Using VASP 6.6.1 at the PBEsol level, the change in volume per atom, density of states near the Fermi level and maximum atomic spin moment were obtained for 11 point defects in crystals that contain platinum. They are listed below.

```
crystal      crystal structure    defect  change in volume (%)  DOS within 0.4 eV of the Fermi level (states/eV per atom)  max. spin moment of an atom (μB)
VPt3                Cu3Au type  12.5% Ti                  0.37                                                        1.0                               1.4
Co4PdPt3                  Cmmm  8.33% Ni                 -1.07                                                        1.2                               1.8
Co2Pt3Ir                 P-3m1  8.33% Pd                 -0.21                                                        1.2                               1.9
Fe6PdPt                 P4/mmm  4.17% Ru                  0.17                                                        1.2                               2.7
Fe5CoNi2Pt2               Pmm2    20% Cu                  0.07                                                        0.9                               2.8
FeCoNiPt                  P2/m  12.5% Zn                  0.29                                                        1.0                               2.9
Al3NiPtRh                 P4mm  16.7% Fe                 -0.60                                                        0.6                               2.9
Fe2Ni5Pt                  Cmmm    25% Ru                  1.72                                                        1.1                               3.0
MnFeNi5Pt               P4/mmm    10% Li                  0.44                                                        0.8                               3.3
MnFe2Ni6Pt3               Pmm2  16.7% Li                  0.37                                                        0.8                               3.4
MnPtSb                P4_2/mmc    25% Cu                 -1.25                                                        0.5                               4.0
```

Fe2Ni5Pt with 25% Ru has the largest change in volume per atom in the table (1.72 %) and MnPtSb with 25% Cu the smallest (-1.25 %). No clear link between the maximum atomic spin moment and the change in volume per atom can be seen here.